**Table of change in volume per atom and distance to the site's neighbours for point defects in crystals that contain silicon**

Listed here are 11 point defects in crystals that contain silicon with their change in volume per atom and distance to the site's neighbours. These are calculated values, obtained with r2SCAN in the unnamed code, not measurements.

| crystal | crystal structure | defect | change in volume (%) | mean distance to neighbours (Å) |
|---|---|---|---|---|
| ZrSiO4 | I4_1/amd | 12.5% Sc | 0.04 | 2.23 |
| Mo5Si3 | I4/mcm | Al-doped, cell of 48 atoms | 0.38 | 2.59 |
| Si9Sn | R3m | Sb-doped, cell of 40 atoms | -0.37 | 2.56 |
| Si5Ge4Sn | Imm2 | S-doped, cell of 50 atoms | 0.28 | 2.53 |
| CoNi3Si8 | Cmmm | Ag-doped, cell of 24 atoms | 4.72 | 2.49 |
| SiGe7 | Pmn2_1 | Al-doped, cell of 32 atoms | 0.70 | 2.45 |
| Si9Ge | Cm | 5.56% B | -4.54 | 2.06 |
| CdCuAgSiSe4 | I-4 | Ga-doped, cell of 32 atoms | -0.29 | 2.63 |
| SiC | P6_3mc | 16.7% Ge | 11.19 | 2.40 |
| Si2N2O | Cmc2_1 | 8.33% Sb | 2.09 | 2.43 |
| Si6GeC5 | Pmm2 | 4.17% Ga | 0.41 | 1.99 |

The largest change in volume per atom in the table belongs to SiC with 16.7% Ge (11.19 %). The smallest change in volume per atom belongs to Si9Ge with 5.56% B (-4.54 %). Sorting the table by the change in volume per atom leaves the distance to the site's neighbours without any clear pattern.